The following table collects maximum gap near the Fermi level and change in volume per atom for 12 point defects in crystals that contain copper. These are calculated values, obtained with PBEsol using the unnamed code.

```
crystal      crystal structure                      defect  max. gap near the Fermi level (eV)  change in volume (%)
GaCuSe2                  I-42d   B-doped, cell of 40 atoms                                0.25                −2.522
Cu2ZnSnS4                  I-4  Ru-doped, cell of 32 atoms                                0.30                −2.424
NbCu3S4                  P-43m  Ir-doped, cell of 32 atoms                                0.45                 0.354
CdCu2GeS4               Pmn2_1  Ag-doped, cell of 32 atoms                                0.53                −0.636
MgCu2SiSe4              Pmn2_1  Ge-doped, cell of 32 atoms                                0.63                 0.799
KY2CuS4                   Cmcm  Pd-doped, cell of 32 atoms                                0.74                 0.447
CdCuAgSiS4                 I-4  Cl-doped, cell of 32 atoms                                0.78                 2.466
AlGaCu2S4                I-42m                    6.25% Zn                                0.81                 0.998
InCuSiSe4                  I-4   B-doped, cell of 35 atoms                                1.08                −1.502
CuSnF6                     P-1  Pb-doped, cell of 32 atoms                                1.48                 1.714
CuBS2                    I-42d  Cd-doped, cell of 40 atoms                                1.52                 1.777
LiAl10CuO16               P2/m  Zn-doped, cell of 28 atoms                                2.31                 1.135
```

Crystals with a larger change in volume per atom tend to have a larger maximum gap near the Fermi level as well. The tendency is not without exceptions. Compare Ge-doped MgCu2SiSe4 with B-doped InCuSiSe4: the change in volume per atom of Ge-doped MgCu2SiSe4, 0.799 %, is larger than the −1.502 % of B-doped InCuSiSe4, and yet the maximum gap near the Fermi level of Ge-doped MgCu2SiSe4, 0.63 eV, is smaller than that of B-doped InCuSiSe4, 1.08 eV. The maximum gap near the Fermi level of Zn-doped LiAl10CuO16, 2.31 eV, is the largest in the table, while that of B-doped GaCuSe2, 0.25 eV, is the smallest.